## Results for crystals that contain sulfur, formation energy, mean nearest-neighbour distance and band gap

Below, the formation energy, mean nearest-neighbour distance and band gap of 8 crystals that contain sulfur are shown. These values were obtained from r2SCAN calculations in GPAW.

```
crystal            formation energy (eV/atom)  mean nearest-neighbour distance (Å)  band gap (eV)
In2TeS (R-3m)                         -0.4378                               2.9167           0.00
Cu2HgPbS4 (I-42m)                     -0.3198                               2.3769           0.00
Al4Te3S (Pm-3m)                       -0.2370                               2.8515           0.00
MgNi4S6 (R-3)                         -0.5348                               2.3199           0.00
Hf2Sn2TeS7 (Cm)                       -1.0275                               2.5647           0.23
Zn3Se2S (I-4m2)                       -0.8972                               2.3933           2.10
ZnBeGaCuS4 (I-4)                      -0.9137                               2.1962           2.37
ZnS (P6_3mc)                          -1.0080                               2.3270           2.75
```

In most cases, a larger band gap goes with a lower formation energy. Exceptions may occur. ZnBeGaCuS4 is an exception. Its band gap is larger than that of Hf2Sn2TeS7 (2.37 eV against 0.23 eV). Yet its formation energy, -0.9137 eV/atom, is higher than that of Hf2Sn2TeS7, -1.0275 eV/atom. The formation energy ranges from -1.0275 eV/atom for Hf2Sn2TeS7 to -0.2370 eV/atom for Al4Te3S.